The maximum shift of a host atom, outward shift of the neighbours and defect formation energy of point defects in crystals that contain tantalum from calculation

The table lists the maximum shift of a host atom, outward shift of the neighbours and defect formation energy of 9 point defects in crystals that contain tantalum. I calculated all values with PET-OMat-S in UPET 0.3.1.

```
crystal,crystal structure,defect,max. shift of a host atom (Å),mean outward shift of neighbours (Å),defect formation energy (eV)
TiTa3Si8,C222,"Ta vacancy (10-fold site), cell of 23 atoms",0.18,-0.07,3.5
Ti3TaSi4,Pmmm,"Ta vacancy, cell of 31 atoms",0.13,-0.05,1.5
TiTaNbC3,P3m1,"Ti-on-Nb antisite, cell of 24 atoms",0.03,-0.03,-0.8
TiTaAl2,P4/mmm,"Ta vacancy, cell of 31 atoms",0.04,-0.03,1.3
Li2TaNbO6,R3,"Ta-on-Nb antisite, cell of 40 atoms",0.03,-0.01,-1.2
TaNbAl12Mo2,Pmmm,"Al-on-Mo antisite, cell of 32 atoms",0.09,0.02,1.7
TaC,P6_3/mmc,"C vacancy, cell of 31 atoms",0.09,0.04,1.7
TiTaC2,P4/mmm,"C vacancy (next to 2 Ta and 4 Ti), cell of 31 atoms",0.11,0.10,0.6
BaLi2Ta2O7,I4/mmm,"Li vacancy, cell of 23 atoms",0.12,0.12,4.4
```

Crystals that contain niobium (3 of them) average 0.05 Å in maximum shift of a host atom, while the others average 0.11 Å. The defect formation energy and the maximum shift of a host atom tend to move together in this set: crystals with a higher defect formation energy usually have a larger maximum shift of a host atom. Against this trend, the Al-on-Mo antisite in TaNbAl12Mo2 has a maximum shift of a host atom of 0.09 Å, which is smaller than the 0.13 Å of the Ta vacancy in Ti3TaSi4, although its defect formation energy of 1.7 eV is higher than the 1.5 eV of the Ta vacancy in Ti3TaSi4.

For the neutral defects listed, the energies are given for atoms exchanged with the pure elements.